Below are change in volume per atom and gap between filled and empty levels of 12 titanium-doped crystals. The values come from r2SCAN+D3(BJ) calculations run in the unnamed plane-wave code.

```
crystal       crystal structure                      defect  change in volume (%)  gap between filled and empty levels (eV)
ZnTe                zinc blende  Ti-doped, cell of 32 atoms                 1.151                                      1.09
Cu2ZnSnS4                   I-4  Ti-doped, cell of 40 atoms                 0.969                                      0.00
Al2PBrCl2                  P2/m  Ti-doped, cell of 24 atoms                −0.208                                      0.76
NbS3                        P-1  Ti-doped, cell of 32 atoms                −0.888                                      0.00
Sc5GaN6                   P-3m1  Ti-doped, cell of 48 atoms                −0.983                                      0.00
SrZrTeO6                   P312  Ti-doped, cell of 54 atoms                −1.075                                      3.30
HfSe2                 CdI2 type  Ti-doped, cell of 27 atoms                −1.343                                      0.58
ZnCuAgSnTe4                 I-4  Ti-doped, cell of 32 atoms                −1.361                                      0.27
ZrSnS4                    P-3m1  Ti-doped, cell of 24 atoms                −1.885                                      0.92
YSc2In2N5                   R3m  Ti-doped, cell of 40 atoms                −1.955                                      0.00
Y3Al2GaIn2N8                 Cm  Ti-doped, cell of 32 atoms                −3.236                                      0.00
InSe                        R3m  Ti-doped, cell of 28 atoms                −3.664                                      0.68
```

Averaged over the 3 crystals that contain tellurium, gap between filled and empty levels is 1.55 eV. Over the remaining crystals it is 0.33 eV. The table gives no clear connection between change in volume per atom and gap between filled and empty levels.